**Mean nearest-neighbour distance and net spin moment per atom of crystals of the Cu3Au type**

Below are 11 crystals of the Cu3Au type with their mean nearest-neighbour distance and net spin moment per atom. The values come from calculations with WC, run in GPAW.

| crystal | mean nearest-neighbour distance (Å) | net moment per atom (μB) |
|---|---|---|
| MnAu3 | 2.8779 | 1.091 |
| FeNi3 | 2.4758 | 1.178 |
| GaFe3 | 2.5598 | 1.704 |
| MnPt3 | 2.7484 | 1.039 |
| Fe3Ge | 2.5467 | 1.558 |
| MnPd3 | 2.7342 | 1.106 |
| MnCu3 | 2.5802 | 0.965 |
| Ni3Pt | 2.5532 | 0.595 |
| MnNi3 | 2.4846 | 1.099 |
| Ni3Pd | 2.5433 | 0.602 |
| Mn3Ge | 2.5520 | 1.250 |

The mean nearest-neighbour distance ranges from 2.4758 Å for FeNi3 to 2.8779 Å for MnAu3. Knowing the net spin moment per atom does not help to predict the mean nearest-neighbour distance in this set.